## Surface energy and work function for a set of films with (11-20) faces

This table covers 9 films with (11-20) faces. For each, it gives the surface energy and work function, calculated with PBE in Quantum ESPRESSO 7.5.

```
crystal,crystal structure,film,surface energy (J/m²),work function (eV)
NbVC(11-20),P3m1,7.6 Å,3.0,3.420
AgW2(11-20),CdI2 type,4.6 Å,2.0,4.884
Al3Cu(11-20),R-3m,4.3 Å,1.0,4.444
NbAl(11-20),WC type,10.3 Å,1.8,3.823
LuSi2(11-20),P6/mmm,4.1 Å,0.9,4.487
AlNiCu2(11-20),P3m1,5.3 Å,1.5,4.273
NiRu(11-20),R-3m,7.9 Å,2.5,4.527
ZrTiN2(11-20),P-6m2,4.6 Å,2.4,3.479
TaWMo(11-20),P3m1,11.3 Å,2.9,4.622
```

The work function ranges from 3.420 eV for NbVC(11-20) to 4.884 eV for AgW2(11-20). Here, knowing the work function says little about the surface energy. Compare LuSi2(11-20) and NiRu(11-20). Their work functions, 4.487 eV and 4.527 eV, are almost equal. Their surface energies, 0.9 J/m² and 2.5 J/m², are clearly different.